### Calculated band gap, maximum zone-centre phonon frequency without LO shift and minimum optical phonon frequency for crystals of space group Cmcm that contain selenium

So what we're looking at is band gap, maximum zone-centre phonon frequency without LO shift and minimum optical phonon frequency for 6 crystals of space group Cmcm that contain selenium, all calculated with PBEsol in VASP.

```
crystal,band gap (eV),"max. phonon at Γ, no LO shift (cm⁻¹)",min. optical phonon at Γ (cm⁻¹)
KAuSe,1.74,236.2,11.30
Li2SeO4,3.48,878.4,75.98
Ag2Se,0.40,228.3,22.32
Na2SeO4,3.33,892.7,13.81
AgAuSe,0.00,210.3,25.34
MgSeO4,2.96,933.4,114.27
```

Among these crystals, Li2SeO4 has the largest band gap, 3.48 eV, while AgAuSe has the smallest, 0.00 eV. There's a tendency here. Where the band gap is larger, the maximum zone-centre phonon frequency without LO shift is usually higher as well. If you compare Li2SeO4 with MgSeO4, it goes against the trend. Li2SeO4 has the larger band gap (3.48 eV against 2.96 eV), and still its maximum zone-centre phonon frequency without LO shift (878.4 cm⁻¹) is lower than that of MgSeO4 (933.4 cm⁻¹). Take the 3 crystals that contain oxygen. Their mean band gap is 3.26 eV. For the remaining crystals it's 0.71 eV.